The following table gives lattice parameter a and maximum zone-centre phonon frequency without LO shift for 15 crystals of space group I-4m2 that contain tellurium. The values were obtained with PBEsol, as implemented in Quantum ESPRESSO 7.5.

| crystal | a (Å) | max. phonon at Γ, no LO shift (cm⁻¹) |
|---|---|---|
| Zn2Cd3TeS4 | 4.0740 | 292.0 |
| ZnCd2Te2Se | 4.3931 | 186.1 |
| Zn5TeS4 | 3.9024 | 316.8 |
| MgHg2Te3 | 4.6204 | 253.8 |
| Zn2HgTe2Se | 4.3008 | 189.4 |
| Cd5Te3Se2 | 4.4986 | 178.3 |
| CdHg4Te5 | 4.6319 | 147.4 |
| Mg2Cd3TeS4 | 4.2071 | 353.9 |
| Cd2HgTe2Se | 4.5267 | 165.3 |
| ZnHg2Te3 | 4.5049 | 172.7 |
| Zn5TeSe2S2 | 3.9802 | 302.0 |
| Zn3Hg2Te5 | 4.4094 | 189.2 |
| Al2CuAsTe2 | 4.1505 | 363.6 |
| Mg2HgTe2Se | 4.5078 | 271.8 |
| MgZn2Te3 | 4.3668 | 287.2 |

The lattice parameter a and the maximum zone-centre phonon frequency without LO shift tend to run in opposite directions: a larger lattice parameter a usually comes with a lower maximum zone-centre phonon frequency without LO shift. The tendency fails for MgHg2Te3 and Cd5Te3Se2. Although MgHg2Te3 has the larger lattice parameter a, 4.6204 Å against 4.4986 Å, its maximum zone-centre phonon frequency without LO shift of 253.8 cm⁻¹ is higher than the 178.3 cm⁻¹ of Cd5Te3Se2.

ZnCd2Te2Se and Mg2HgTe2Se form another exception. Although Mg2HgTe2Se has the larger lattice parameter a of the two, at 4.5078 Å compared with 4.3931 Å, its maximum zone-centre phonon frequency without LO shift of 271.8 cm⁻¹ is higher than the 186.1 cm⁻¹ of ZnCd2Te2Se. Although the lattice parameter a of Cd5Te3Se2 (4.4986 Å) is close to that of Mg2HgTe2Se (4.5078 Å), their maximum zone-centre phonon frequency without LO shift differs clearly: 178.3 cm⁻¹ against 271.8 cm⁻¹. Averaged over the 4 crystals that contain sulfur, the lattice parameter a is 4.0409 Å, compared with 4.4464 Å for the rest.

These calculations do not show whether all of these crystals can be made, and some exist only on paper.